Calculations with PBE in VASP 6.6.1 were carried out for 13 crystals of four elements, and the resulting formation energy and density of states near the Fermi level are collected in the table.

| crystal | structure | formation energy (eV/atom) | DOS within 0.2 eV of the Fermi level (states/eV per atom) |
|---|---|---|---|
| LaTi2BiO6 | P4/mmm | -2.5963 | 0.63 |
| Cu2ReMoO6 | R-3 | -1.2069 | 0.56 |
| NaNbCrS4 | P2/m | -0.9684 | 0.26 |
| CaRuTeO2 | P4/mmm | -0.8515 | 0.67 |
| La2Pd3IrPb4 | P4mm | -0.4283 | 0.69 |
| TiNi2MoSi4 | P2/m | -0.4032 | 0.50 |
| In4Se2SBr | Cm | -0.3826 | 0.50 |
| NiPtSiGe | P4mm | -0.3603 | 0.29 |
| CdSnTeSe | P4/mmm | -0.3545 | 0.23 |
| TaNbSbAs | Imm2 | -0.3081 | 0.23 |
| FeNi4Ir2Ge | P4/mmm | -0.1187 | 0.83 |
| Cd2Ni3Pd3N2 | P4mm | 0.0184 | 0.62 |
| CuAg2AuSn2 | P-3m1 | 0.0865 | 0.34 |

No consistent tendency linking formation energy to density of states near the Fermi level can be made out from these data.

These results say nothing about whether all the crystals can be produced. Some of them are purely hypothetical.